What follows is a table of lattice parameter a and effective electron mass for 8 crystals with the half-Heusler structure, computed with SCAN in GPAW 26.7.0.

| crystal | a (Å) | electron mass (mₑ) |
|---|---|---|
| TiCoP | 5.412 | 2.6 |
| TiCoBi | 5.946 | 1.9 |
| TiNiSi | 5.529 | 0.9 |
| TiNiGe | 5.593 | 0.9 |
| VFeBi | 5.855 | 0.6 |
| ZrSO | 5.744 | 0.5 |
| VFeP | 5.304 | 0.5 |
| LiZnP | 5.695 | 0.3 |

The lattice parameter a ranges from 5.304 Å for VFeP up to 5.946 Å for TiCoBi. If you sort the crystals by effective electron mass, the lattice parameter a jumps around without any clear trend. The 3 crystals that contain phosphorus have a mean lattice parameter a of 5.470 Å, the others one of 5.733 Å.